## Crystals of three elements: volume per atom and band gap

Using ABINIT with WC, we calculated the volume per atom and band gap for 9 crystals of three elements. The table shows what came out.

| crystal | volume per atom (Å³) | band gap (eV) |
|---|---|---|
| KLiTe (P4/nmm) | 29.4 | 2.447 |
| CsPbBr3 (cubic perovskite) | 41.1 | 1.483 |
| CdZnS2 (P3m1) | 21.9 | 1.274 |
| CsPbI3 (cubic perovskite) | 49.5 | 1.215 |
| Li6SbAs (P4/nmm) | 15.8 | 0.909 |
| ZrSiC2 (P6_3mc) | 13.1 | 0.777 |
| VFeSb (half-Heusler) | 15.7 | 0.327 |
| NbSiC2 (P6_3mc) | 12.2 | 0.000 |
| Ga2CoRu (Heusler) | 12.6 | 0.000 |

The band gap and the volume per atom mostly rise together here. Not every pair fits. KLiTe has a band gap of 2.447 eV and CsPbI3 one of 1.215 eV, so the band gap of KLiTe is larger, but the volume per atom of KLiTe is smaller: 29.4 Å³, compared with 49.5 Å³ for CsPbI3.